**Calculated values of maximum zone-centre phonon frequency without LO shift and mean nearest-neighbour distance for crystals that contain hafnium**

The table below lists the maximum zone-centre phonon frequency without LO shift and mean nearest-neighbour distance of 12 crystals that contain hafnium. All values were calculated with SevenNet-0 in SevenNet 0.13.0.

```
crystal     structure  max. phonon at Γ, no LO shift (cm⁻¹)  mean nearest-neighbour distance (Å)
HfGeO4           C2/m                                   894                                1.854
Zr2HfSn3O9       Cmmm                                   818                                2.152
BaHf2PbO6        Amm2                                   760                                2.197
Sr3HfPb2O9       Cmmm                                   738                                2.232
HfVMoC2           R3m                                   625                                2.132
HfTiC             R3m                                   542                                2.178
ZrHfCN         P4/mmm                                   507                                2.317
ZrHfTiN3         Imm2                                   482                                2.214
HfTiAsC        P4/mmm                                   415                                2.444
ZrHfSi4          C2/m                                   404                                2.570
HfTaSi4          Pmma                                   390                                2.560
HfCo        CsCl type                                    82                                2.732
```

The maximum zone-centre phonon frequency without LO shift and the mean nearest-neighbour distance broadly run in opposite directions. One exception is BaHf2PbO6. Its maximum zone-centre phonon frequency without LO shift of 760 cm⁻¹ exceeds the 625 cm⁻¹ of HfVMoC2, but its mean nearest-neighbour distance (2.197 Å) is larger than that of HfVMoC2 (2.132 Å). The maximum zone-centre phonon frequency without LO shift is highest for HfGeO4 (894 cm⁻¹). It is lowest for HfCo (82 cm⁻¹).